# Calculated electron affinity, band gap and ionisation energy for sheets that contain oxygen

This table covers 6 sheets that contain oxygen. For each crystal it gives electron affinity, band gap and ionisation energy. The values come from LAK calculations run in VASP. The crystal structures were relaxed beforehand with rev-vdW-DF2.

| crystal | form | electron affinity (eV) | band gap (eV) | ionisation energy (eV) |
|---|---|---|---|---|
| ScHO2 | 2 layers | 0.822 | 4.782 | 5.60 |
| PbO | 2 layers | 1.993 | 2.373 | 4.37 |
| PbHClO | 2 layers | 2.567 | 3.607 | 6.17 |
| PbC2O4 | 2 layers | 2.568 | 3.346 | 5.91 |
| PdSeO3 | single layer | 3.986 | 1.512 | 5.50 |
| ZnPtO2 | single layer | 4.669 | 1.190 | 5.86 |

As a rule, the electron affinity is smaller in crystals whose band gap is larger. Compare PbHClO with PbO. The band gap is 3.607 eV for PbHClO and 2.373 eV for PbO, so it is larger for PbHClO. The electron affinity is 2.567 eV for PbHClO and 1.993 eV for PbO, which is larger for PbHClO.